**Change in volume per atom and distance to the site's neighbours of point defects in crystals that contain tellurium: calculated values**

For 13 point defects in crystals that contain tellurium, the change in volume per atom and distance to the site's neighbours were calculated with VASP at the r2SCAN+rVV10 level. The results are given in the table.

```
crystal      crystal structure                                         defect  change in volume (%)  mean distance to neighbours (Å)
WMoTe4                   P-6m2                     Sc-doped, cell of 24 atoms                 2.482                           2.8401
In2GeTe4                   R3m                                       6.25% Br                 0.923                           3.1799
Mo2Te3S                   Imm2                                       16.7% Bi                 0.609                           2.8995
Cd3HgTe4                   R3m                     Cl-doped, cell of 32 atoms                 0.329                           2.8776
Sc2Ge2Te5                P-3m1                                          5% Sb                -0.672                           2.9384
GeSnTeSe                Pmn2_1  25% Bi, −3% biaxial strain in the (010) plane                -0.882                           2.9831
Sn2Sb2Te4S               P-3m1                     Ge-doped, cell of 36 atoms                -1.799                           3.0371
Bi5SbTe3Se3               P3m1                                       6.67% Co                -2.511                           2.5858
HfTe2                CdI2 type                      W-doped, cell of 27 atoms                -2.557                           2.7961
Mo4Te7S                   P3m1                                       14.3% Cl                -3.076                           2.6174
Pb2Bi2Te5                P-3m1                                         25% Ga                -3.224                           2.7914
Ge2BiSbTe5                 R3m                                         20% As                -5.446                           2.5916
Ge2Sb2Te5                P-3m1                                         20% Si               -10.684                           2.7925
```

The extremes of the change in volume per atom are given by Sc-doped WMoTe4 with 2.482 % at the upper end and by Ge2Sb2Te5 with 20% Si with -10.684 % at the lower end. The change in volume per atom and the distance to the site's neighbours are found to rise together in most cases. Not every pair fits. For Sc-doped WMoTe4 the change in volume per atom is 2.482 % and the distance to the site's neighbours is 2.8401 Å. For Ge-doped Sn2Sb2Te4S they are -1.799 % and 3.0371 Å. The distance to the site's neighbours of Sc-doped WMoTe4 is smaller, although its change in volume per atom is larger.